Using UPET, PET-OMAD-S+D3(BJ) calculations were carried out for 15 crystals that contain cadmium. The table holds their calculated volume per atom and formation energy. The mean atomic mass in the table was not a calculated result but followed from the formula.

```
crystal      structure  volume per atom (Å³)  formation energy (eV/atom)  mean atomic mass (u)
Zn2CdHg2Te5       Imm2                  30.6                     −0.1867                   128
Cd2PI             P3m1                  29.4                     −0.2303                    96
Cd3Te2Se        P6_3mc                  31.0                     −0.3247                   112
MgZn3Cd4Te8      I-4m2                  30.5                     −0.3364                   106
Cd2TeSe           P3m1                  30.0                     −0.3571                   108
Cd3Te2S           Imm2                  29.7                     −0.3864                   104
MgCdPI            P3m1                  28.8                     −0.4656                    74
ZnCd3Se4          Amm2                  25.8                     −0.4972                    90
ZnCd3Se4            Pc                  25.7                     −0.5032                    90
ZnCdSe2            R3m                  24.4                     −0.5180                    84
ZnCdSe2             Cm                  24.3                     −0.5249                    84
ZnCdHgS3          Imm2                  22.3                     −0.5764                    79
Mg2Cd2Te3Se         C2                  30.8                     −0.5820                    92
ZnCdSeS            R3m                  22.8                     −0.6401                    72
MgCdSe2          I-42d                  26.2                     −0.8241                    74
```

Crystals with a higher mean atomic mass mostly had a higher formation energy as well. Against this, Mg2Cd2Te3Se had a higher mean atomic mass than MgCdPI (92 u and 74 u), while its formation energy was lower (−0.5820 eV/atom and −0.4656 eV/atom). For the 6 entries that contain tellurium, the mean formation energy came to −0.3622 eV/atom. For the others it came to −0.5311 eV/atom. Across the table, the formation energy ranged from −0.8241 eV/atom for MgCdSe2 to −0.1867 eV/atom for Zn2CdHg2Te5.